### Crystals of space group P2/m and their shear modulus, bulk modulus and volume per atom

We used UPET with PET-OMat-S to calculate the shear modulus, bulk modulus and volume per atom of 18 crystals of space group P2/m. The table shows the values.

```
crystal,shear modulus (GPa),bulk modulus (GPa),volume per atom (Å³)
IrRu2WO8,97,242.0,11.114
CoNiMo2Si8,69,156.2,14.424
HfV3O8,108,216.7,10.929
RuMoTe2Se2,55,94.2,21.764
Ta8NbWC10,173,323.4,11.167
TiNb5Co8Ag2,52,174.4,14.117
TiNbN2,119,269.7,10.330
Al8Cd2NiPt,28,79.7,18.648
CoNi2Pd,86,174.6,12.070
YScAl2N4,111,200.9,10.781
WMoSO9,119,154.5,13.505
GaAlSb2,25,43.0,30.625
Al2InNi,36,86.5,16.759
HfTa2N3,80,283.0,11.068
ZrHf5N6,135,250.4,11.734
Ru3WO8,100,238.7,11.029
Ag2Au2Pt,32,132.6,17.200
NiPdIrRuSi8,33,152.4,15.094
```

Crystals with a higher shear modulus mostly have a higher bulk modulus as well. The tendency does not hold for WMoSO9 and HfTa2N3. Although the shear modulus of WMoSO9 is higher (119 GPa against 80 GPa), its bulk modulus is lower (154.5 GPa against 283.0 GPa).

The highest shear modulus in the table is that of Ta8NbWC10, 173 GPa. The lowest is that of GaAlSb2, 25 GPa. The mean shear modulus is 122 GPa over the 4 crystals that contain tungsten and 69 GPa over the remaining ones.